Table of crystals that contain rhodium with Fermi velocities

The following table holds Fermi velocities of 12 crystals that contain rhodium, as computed with PBEsol in GPAW. The mean atomic mass follows from the formula of each crystal and is no output of the calculations.

| crystal | mean atomic mass (u) | mean Fermi velocity (×10⁵ m/s) |
|---|---|---|
| MnGaRh2 (Heusler) | 82.62 | 2.20 |
| TiAgRhRu (F-43m) | 89.93 | 2.25 |
| TiRh (WC type) | 75.39 | 2.61 |
| CoRh (CsCl type) | 80.92 | 2.89 |
| TiAlCoRh (Pmmm) | 59.17 | 2.94 |
| CoRh (P3m1) | 80.92 | 2.98 |
| TiAlRh2 (P4/mmm) | 70.17 | 3.06 |
| AlRhRu (P3m1) | 76.99 | 3.86 |
| AlRhMo (Pmmm) | 75.28 | 3.88 |
| TaRhRu2 (P4/mmm) | 121.50 | 4.67 |
| RhW (WC type) | 143.38 | 4.93 |
| Al2RhOs (Heusler) | 86.78 | 7.79 |

Comparing the mean atomic mass with the Fermi velocity across the table reveals no clear pattern. The Fermi velocity is highest for Al2RhOs (7.79 ×10⁵ m/s) and lowest for MnGaRh2 (2.20 ×10⁵ m/s). We split the table: 4 crystals contain titanium and average 2.71 ×10⁵ m/s for the Fermi velocity, the remaining ones 4.15 ×10⁵ m/s.